## A table of volume per atom, minimum optical phonon frequency and maximum zone-centre phonon frequency without LO shift for crystals that contain calcium

In this example we computed the volume per atom, minimum optical phonon frequency and maximum zone-centre phonon frequency without LO shift of 13 crystals that contain calcium. Every calculation used MACE-MPA-0 and was run in MACE.

| crystal | structure | volume per atom (Å³) | min. optical phonon at Γ (cm⁻¹) | max. phonon at Γ, no LO shift (cm⁻¹) |
|---|---|---|---|---|
| CaNdMg4 | F-43m | 27.952 | 91.41 | 272 |
| CaYMg4 | F-43m | 27.098 | 101.96 | 290 |
| Ca2RuSnO6 | P4/mmm | 12.885 | -148.73 | 788 |
| SrCaTi2O6 | I-42m | 11.882 | -113.51 | 801 |
| BaCa2P2 | Cmc2_1 | 29.069 | 54.42 | 279 |
| BaCaNb2O6 | Imm2 | 13.538 | -55.24 | 625 |
| NaCa2OsO6 | Fm-3m | 13.043 | -229.56 | 827 |
| K2CaTiO4 | Pmm2 | 14.570 | -436.53 | 573 |
| Ca2Zr2Ni3O8 | I4/mmm | 12.708 | -158.97 | 516 |
| CaPdSO | Pmmm | 17.505 | -183.11 | 427 |
| K3Ca2Cl7 | I4/mmm | 32.407 | -30.46 | 285 |
| KCaNbSnO6 | F-43m | 13.386 | -182.21 | 824 |
| CaMg4Mn | P-6m2 | 24.940 | 32.32 | 337 |

Next we compared the maximum zone-centre phonon frequency without LO shift with the volume per atom. Crystals with a higher maximum zone-centre phonon frequency without LO shift mostly had a smaller volume per atom, though not in every case. The trend breaks for KCaNbSnO6 and Ca2Zr2Ni3O8. Although the maximum zone-centre phonon frequency without LO shift of KCaNbSnO6 is higher (824 cm⁻¹, compared with 516 cm⁻¹ for Ca2Zr2Ni3O8), the volume per atom of KCaNbSnO6 is larger (13.386 Å³, compared with 12.708 Å³). The mean maximum zone-centre phonon frequency without LO shift was 673 cm⁻¹ for the 8 crystals that contain oxygen and 293 cm⁻¹ for all the others.

The table showed phonon frequencies, and a few of them were negative. A negative value here was the usual way to write an imaginary frequency, and it meant that this form of the structure was not stable.